# Table of gap between filled and empty levels and defect formation energy for point defects in crystals that contain tin

Each row is one of 12 point defects in crystals that contain tin. The columns give the gap between filled and empty levels and defect formation energy. These are calculated values, obtained with PBE+D3(BJ) in GPAW.

```
crystal    crystal structure                                                      defect  gap between filled and empty levels (eV)  defect formation energy (eV)
GeSnSe3S                  Pm  Sn-on-Ge antisite (next to 1 S and 5 Se), cell of 24 atoms                                      0.07                         -0.63
TiSnSe2S2               P3m1           S-on-Se antisite (next to 3 Ti), cell of 24 atoms                                      0.08                         -0.34
Sn4Se7S                   Pm            S-on-Se antisite (site 2 of 7), cell of 24 atoms                                      0.53                         -0.25
GeSn2Se5S                 Cm                           Cu interstitial, cell of 37 atoms                                      0.00                         -0.07
TiSnSe3S                P3m1                          Se-on-S antisite, cell of 24 atoms                                      0.03                          0.38
ZnSnSe2                  R3m                           Sn interstitial, cell of 29 atoms                                      0.49                          0.48
ZrSnSe2S2               P3m1           Se-on-S antisite (next to 3 Zr), cell of 24 atoms                                      0.33                          0.51
TiSnSe4                 P3m1                  Se vacancy (site 2 of 4), cell of 23 atoms                                      0.00                          1.28
ZrHfSn2S8               P3m1                   S vacancy (site 2 of 8), cell of 35 atoms                                      0.64                          1.78
PtSn2S6                P-3m1                          S-on-Sn antisite, cell of 36 atoms                                      0.60                          2.73
ZrSnS4                 P-3m1                          S-on-Sn antisite, cell of 24 atoms                                      0.79                          2.82
HfSnS4                 P-3m1                                Sn vacancy, cell of 23 atoms                                      0.81                          3.60
```

The defect formation energy is highest for the Sn vacancy in HfSnS4 and lowest for the Sn-on-Ge antisite in GeSnSe3S. The values are 3.60 eV and -0.63 eV. As a rule of thumb, a higher defect formation energy comes with a larger gap between filled and empty levels in this table. Some crystals do not follow it. Compare the Se vacancy in TiSnSe4 and the S-on-Se antisite in Sn4Se7S. The Se vacancy in TiSnSe4 has the higher defect formation energy, 1.28 eV against -0.25 eV. But its gap between filled and empty levels is smaller, 0.00 eV against 0.53 eV. This also happens for the Cu interstitial in GeSn2Se5S and the Sn-on-Ge antisite in GeSnSe3S. The Cu interstitial in GeSn2Se5S has a higher defect formation energy than the Sn-on-Ge antisite in GeSnSe3S (-0.07 eV vs. -0.63 eV). Its gap between filled and empty levels is still smaller than that of the Sn-on-Ge antisite in GeSnSe3S (0.00 eV vs. 0.07 eV). For the 8 crystals that contain selenium, the defect formation energy averages 0.17 eV. For the remaining crystals it averages 2.73 eV. The defects listed have no charge. Their energies use the pure elements as the source and sink of atoms.